**Volume per atom, density and Debye temperature across crystals that contain magnesium**

Using the unnamed code with PBEsol+SOC, the volume per atom, density and Debye temperature were calculated for 7 crystals that contain magnesium, and the results are collected below. The values of mean atomic mass derive from the composition, not from the calculations.

```
crystal     structure  volume per atom (Å³)  density (g/cm³)  elastic Debye temperature (K)  mean atomic mass (u)
Mg3As2          P-3m1                 21.00             3.52                         327.08                  44.6
Mg3Sb2          P-3m1                 25.75             4.08                         237.93                  63.3
MgCuBi   half-Heusler                 21.30             7.71                         234.35                  98.9
LiMgBi   half-Heusler                 22.92             5.80                         192.65                  80.1
KMgBi          P4/nmm                 33.16             4.55                         171.72                  90.8
Mg3Bi2          P-3m1                 27.74             5.88                         167.68                  98.2
CsMgBi         P4/nmm                 37.54             5.40                         135.65                 122.1
```

A larger volume per atom is, for the most part, accompanied by a lower Debye temperature. The tendency does not hold for Mg3Sb2 and MgCuBi. Although Mg3Sb2 has a larger volume per atom (25.75 Å³, against 21.30 Å³ for MgCuBi), its Debye temperature of 237.93 K is higher than the 234.35 K of MgCuBi. Along Mg3As2 327.08 K, Mg3Sb2 237.93 K, Mg3Bi2 167.68 K, the Debye temperature declines consistently as the varying element descends its group. With volume per atom values of 21.00 Å³ and 21.30 Å³, Mg3As2 and MgCuBi are close in this respect. Their Debye temperature, however, is 327.08 K and 234.35 K respectively.